The table lists the distance to the site's neighbours and gap between filled and empty levels of 10 point defects in crystals that contain oxygen, calculated with BEEF-vdW in VASP 6.6.1.

```json
[
  {"crystal": "LaGaO3", "crystal structure": "R-3c", "defect": "Al-doped, cell of 40 atoms", "mean distance to neighbours (Å)": 1.94, "gap between filled and empty levels (eV)": 3.5},
  {"crystal": "LiTaO3", "crystal structure": "R3c", "defect": "12.5% Ga", "mean distance to neighbours (Å)": 2.01, "gap between filled and empty levels (eV)": 0.4},
  {"crystal": "SiO2", "crystal structure": "P3_221", "defect": "Cd-doped, cell of 54 atoms", "mean distance to neighbours (Å)": 2.11, "gap between filled and empty levels (eV)": 0.1},
  {"crystal": "Y2Si2O7", "crystal structure": "C2/m", "defect": "Sc-doped, cell of 33 atoms", "mean distance to neighbours (Å)": 2.15, "gap between filled and empty levels (eV)": 4.8},
  {"crystal": "TiO2", "crystal structure": "I4_1/amd", "defect": "Y-doped, cell of 54 atoms", "mean distance to neighbours (Å)": 2.19, "gap between filled and empty levels (eV)": 0.1},
  {"crystal": "Ba3SiO5", "crystal structure": "I4/mcm", "defect": "Se-doped, cell of 36 atoms", "mean distance to neighbours (Å)": 2.25, "gap between filled and empty levels (eV)": 3.7},
  {"crystal": "HfO2", "crystal structure": "Pca2_1", "defect": "12.5% Y", "mean distance to neighbours (Å)": 2.31, "gap between filled and empty levels (eV)": 0.0},
  {"crystal": "InO", "crystal structure": "I4/mmm", "defect": "5.56% Pb", "mean distance to neighbours (Å)": 2.33, "gap between filled and empty levels (eV)": 0.0},
  {"crystal": "ZnO", "crystal structure": "wurtzite", "defect": "Te-doped, cell of 36 atoms", "mean distance to neighbours (Å)": 2.37, "gap between filled and empty levels (eV)": 0.0},
  {"crystal": "SnO2", "crystal structure": "Pbcn", "defect": "Br-doped, cell of 24 atoms", "mean distance to neighbours (Å)": 2.56, "gap between filled and empty levels (eV)": 0.0}
]
```

On the whole, a larger gap between filled and empty levels goes with a smaller distance to the site's neighbours. The tendency does not hold for Se-doped Ba3SiO5 and Cd-doped SiO2. Although Se-doped Ba3SiO5 has a larger gap between filled and empty levels (3.7 eV, compared with 0.1 eV), its distance to the site's neighbours is larger: 2.25 Å against 2.11 Å. The distance to the site's neighbours ranges from 1.94 Å for Al-doped LaGaO3 to 2.56 Å for Br-doped SnO2.